# Table of longitudinal speed of sound, density and Young's modulus for crystals that contain tellurium

Listed below are 9 crystals that contain tellurium with their longitudinal speed of sound, density and Young's modulus. The values were calculated in UPET at the PET-OMAD-S level.

| crystal | structure | longitudinal speed of sound (km/s) | density (g/cm³) | Young's modulus (GPa) |
|---|---|---|---|---|
| Zn3HgTeSe2S | Pm | 3.75 | 6.1 | 57.4 |
| Hf2Sn2TeS7 | Cm | 3.51 | 5.5 | 55.6 |
| Zn2CdTeSe2 | P3m1 | 3.78 | 5.6 | 54.5 |
| Zn4HgTe5 | R3m | 3.40 | 6.2 | 50.7 |
| ZnCd2Te3 | Pm | 3.33 | 5.8 | 43.6 |
| Mg3Cd5Te8 | Cm | 3.25 | 5.1 | 31.3 |
| Mg4TeSe3 | P-43m | 4.06 | 3.4 | 30.1 |
| Rb6Te2Se | Immm | 2.58 | 3.3 | 16.8 |
| Rb6TeSe2 | Immm | 2.57 | 3.3 | 15.8 |

Splitting the table into the 4 crystals that contain zinc and the rest gave mean densities of 5.9 g/cm³ and 4.1 g/cm³. The density tended to follow the Young's modulus. Crystals whose Young's modulus was higher generally showed a higher density. Hf2Sn2TeS7 and Zn4HgTe5 went against this. With a Young's modulus of 55.6 GPa, Hf2Sn2TeS7 exceeded Zn4HgTe5, at 50.7 GPa, yet the density of Hf2Sn2TeS7 was 5.5 g/cm³ and thus lower than the 6.2 g/cm³ of Zn4HgTe5.